## Computed elastic constant C12, elastic constant C44 and volume per atom for crystals that contain indium

Listed here are 12 crystals that contain indium together with their elastic constant C12, elastic constant C44 and volume per atom. All values were obtained from SevenNet-l3i5+D3(BJ) calculations carried out in SevenNet.

\begin{tabular}{lrrr}
\hline
crystal & C12 (GPa) & C44 (GPa) & volume per atom (Å³) \\
\hline
GaInS2 (R3m) & 37.3 & 3.2 & 24.0 \\
CaIn2Te4 (I-4) & 18.5 & 3.7 & 34.3 \\
Zn3In2Te6 (P3m1) & 32.5 & 5.6 & 30.8 \\
GaInS2 (P-6m2) & 33.0 & 5.7 & 24.1 \\
Ga2InSb3 (P6\_3mc) & 27.9 & 12.1 & 30.5 \\
Al4In4Sb4As3P (R3m) & 40.2 & 17.8 & 28.5 \\
InAs (wurtzite) & 41.4 & 18.7 & 28.5 \\
In2AsP (P-4m2) & 33.9 & 32.4 & 27.0 \\
AlIn2N3 (P3m1) & 102.2 & 47.0 & 13.9 \\
ScGaIn2O6 (R3) & 149.9 & 65.0 & 11.9 \\
ScInO3 (R-3) & 145.2 & 68.8 & 12.4 \\
Sc3InO6 (R3) & 150.2 & 74.8 & 12.1 \\
\hline
\end{tabular}

In most cases, a crystal with a higher elastic constant C12 than another has the smaller volume per atom of the two. The tendency does not hold for Al4In4Sb4As3P and GaInS2 (P-6m2): Al4In4Sb4As3P has the higher elastic constant C12 of the two, 40.2 GPa against 33.0 GPa, but its volume per atom, 28.5 Å³, is larger than that of GaInS2 (P-6m2), 24.1 Å³. InAs likewise departs from the trend. Its elastic constant C12 (41.4 GPa) is higher than that of GaInS2 (R3m) (37.3 GPa), while its volume per atom, at 28.5 Å³, is larger than the 24.0 Å³ of GaInS2 (R3m). The 3 crystals that contain oxygen have a mean volume per atom of 12.1 Å³, compared with 26.8 Å³ for the rest.